Computed band gap, effective electron mass and density for crystals that contain aluminium

Each row of the table belongs to one of 8 crystals that contain aluminium and gives band gap, effective electron mass and density, calculated with PBE in VASP 6.6.1.

```
crystal       structure  band gap (eV)  electron mass (mₑ)  density (g/cm³)
YAl2InO6           Imm2            2.3               0.372              5.7
TaNbAl2N4O2          P1            2.8               2.966              4.2
AlCuSi2N4           I-4            2.1               0.410              4.2
AlH3O3       P2_12_12_1            5.7               0.415              2.7
Al4GaInN6            Pm            2.0               0.232              4.5
YAl2InO6             R3            3.2               0.369              5.2
AlGaS3              R-3            1.4               0.133              3.5
Al2GaP2N           Imm2            0.5               0.160              3.2
```

As a rule, a larger effective electron mass goes with a larger band gap in this table. Compare AlCuSi2N4 with YAl2InO6 (R3): AlCuSi2N4 has the larger effective electron mass, 0.410 mₑ against 0.369 mₑ, and still its band gap (2.1 eV) is smaller than that of YAl2InO6 (R3) (3.2 eV). The effective electron mass is largest for TaNbAl2N4O2 (2.966 mₑ) and smallest for AlGaS3 (0.133 mₑ). AlCuSi2N4 and AlH3O3 have nearly the same effective electron mass, 0.410 mₑ and 0.415 mₑ, yet clearly different values of band gap: 2.1 eV and 5.7 eV.

Usually the volumes from PBE are a little larger than measured ones, and the densities a little lower. Not all of these crystals are known to exist outside calculations. Results of this kind do not show which ones can be made.